**Films with (010) faces: electron affinity, minimum direct gap and ionisation energy**

All values in the table are calculated. They cover the electron affinity, minimum direct gap and ionisation energy of 14 films with (010) faces and come from PBEsol runs in GPAW 26.7.0. Relaxation of the structures had been done with PBE ahead of these runs.

```
crystal,crystal structure,film,electron affinity (eV),minimum direct gap (eV),ionisation energy (eV)
AlGa3AsP3(010),Cm,3.9 Å,3.635,2.125,5.57
AlGaInAs3(010),Imm2,8.3 Å,4.027,1.089,5.05
AlBN2(010),Cm,5.3 Å,3.152,1.885,5.04
TeO2(010),P2_12_12_1,10.2 Å,2.577,2.810,5.32
GaAlN2(010),Pmc2_1,5.5 Å,3.602,2.391,5.78
ZrO2(010),–,"8 Å, Zr at the surface",1.585,2.233,3.82
Cd3TeSeS(010),Imm2,6.6 Å,4.232,1.181,5.41
AlGa2As2P(010),Imm2,8.0 Å,4.138,1.446,5.20
Zn2SeS(010),Pmc2_1,20.5 Å,4.256,1.524,5.78
YScInN3(010),–,"7 Å, Y at the surface",2.834,1.338,3.98
Al2GaInP4(010),Cm,6.0 Å,4.925,0.521,5.43
ScGaN2(010),Pmmn,9.0 Å,2.743,1.779,4.27
GeSnSb2Te5(010),Cm,12.4 Å,3.902,0.580,4.48
Al2GaAsP2(010),Imm2,5.9 Å,5.007,0.719,5.30
```

Of these crystals, TeO2(010) has the largest minimum direct gap, at 2.810 eV, whilst Al2GaInP4(010) has the smallest minimum direct gap, at 0.521 eV. Crystals with a larger minimum direct gap tend to have a smaller electron affinity. One exception is Zn2SeS(010), whose minimum direct gap of 1.524 eV is larger than the 0.580 eV of GeSnSb2Te5(010), whilst its electron affinity, 4.256 eV, is larger than 3.902 eV. Likewise, AlGa3AsP3(010) has a larger minimum direct gap than YScInN3(010) (2.125 eV and 1.338 eV respectively), although the electron affinity of AlGa3AsP3(010), 3.635 eV, is larger than that of YScInN3(010), 2.834 eV.